Table of Young's modulus, elastic constant C33, elastic constant C44 and formation energy for crystals that contain cadmium

This table covers 13 crystals that contain cadmium. For each crystal it gives Young's modulus, elastic constant C33, elastic constant C44 and formation energy, as calculated with MACE-MPA-0 in MACE 0.3.16.

```
crystal,structure,Young's modulus (GPa),C33 (GPa),C44 (GPa),formation energy (eV/atom)
MgZnCd2S4,P3m1,48.3,98.12,14.7,-0.862
BaSrCd4As4,P-3m1,64.0,72.22,22.7,-0.639
Mn3CdTe4,P-3m1,38.3,54.64,14.5,-0.177
CdCu2O3,P3m1,43.4,172.79,8.4,-0.702
ZnGaIn3CdO8,R3m,131.4,213.13,44.6,-1.669
Zn3CdTe2Se2,P-4m2,49.0,62.05,24.9,-0.567
BaAlCdSi2,P3m1,54.9,78.87,19.7,-0.147
Zn6CdTe5Se2,R3m,50.4,84.42,16.3,-0.525
HfZnCdSnO6,R3,194.7,224.55,72.5,-2.166
Zn2Cd2GeSn3O12,R3,68.5,146.96,8.4,-1.614
MgCdTe2,I-42d,31.8,41.29,17.3,-0.691
Mg3Cd2Se2S3,R3m,43.6,80.30,13.9,-1.048
MgCd4S5,R3m,40.6,85.10,12.6,-0.800
```

In most pairs of crystals, the one with the higher elastic constant C33 has the lower formation energy. One exception is BaAlCdSi2. Its elastic constant C33 of 78.87 GPa exceeds the 41.29 GPa of MgCdTe2. Its formation energy, -0.147 eV/atom, is nevertheless higher than the -0.691 eV/atom of MgCdTe2. The crystals BaAlCdSi2 and Mg3Cd2Se2S3 have nearly the same elastic constant C33, 78.87 GPa and 80.30 GPa. Their formation energy differs clearly, with -0.147 eV/atom for BaAlCdSi2 and -1.048 eV/atom for Mg3Cd2Se2S3. Of the crystals in the table, BaAlCdSi2 has the highest formation energy, at -0.147 eV/atom. The lowest formation energy belongs to HfZnCdSnO6, at -2.166 eV/atom. Averaged over the 4 crystals that contain oxygen, the formation energy is -1.538 eV/atom. Averaged over the others, it is -0.606 eV/atom.